Below are 9 crystals of three elements. Their Fermi velocity, mean nearest-neighbour distance and maximum zone-centre phonon frequency without LO shift come from PBEsol calculations run in the unnamed plane-wave code.

| crystal | mean Fermi velocity (×10⁵ m/s) | mean nearest-neighbour distance (Å) | max. phonon at Γ, no LO shift (cm⁻¹) |
|---|---|---|---|
| IrRuSi2 (P4/mmm) | 3.48 | 2.544 | 418.7 |
| Zn2CuPd (P4/mmm) | 8.65 | 2.549 | 204.3 |
| Nb2SeS (P-6m2) | 4.67 | 2.524 | 350.0 |
| Ti2AlAg (I4/mmm) | 3.30 | 2.781 | 324.9 |
| AgInTe2 (R-3m) | 6.47 | 2.938 | 129.0 |
| NiPd2Sn (Heusler) | 6.02 | 2.678 | 193.6 |
| TiInN2 (P4/mmm) | 4.48 | 2.203 | 524.5 |
| AlCu2Ag (Heusler) | 12.49 | 2.597 | 248.5 |
| NbRuN2 (P-6m2) | 2.57 | 2.166 | 557.3 |

In most cases a crystal whose maximum zone-centre phonon frequency without LO shift is higher than another's has a mean nearest-neighbour distance that is smaller. One case against the tendency: Ti2AlAg has a maximum zone-centre phonon frequency without LO shift of 324.9 cm⁻¹ and Zn2CuPd one of 204.3 cm⁻¹, but the mean nearest-neighbour distance of Ti2AlAg (2.781 Å) is larger than that of Zn2CuPd (2.549 Å). The mean nearest-neighbour distance ranges from 2.166 Å for NbRuN2 up to 2.938 Å for AgInTe2.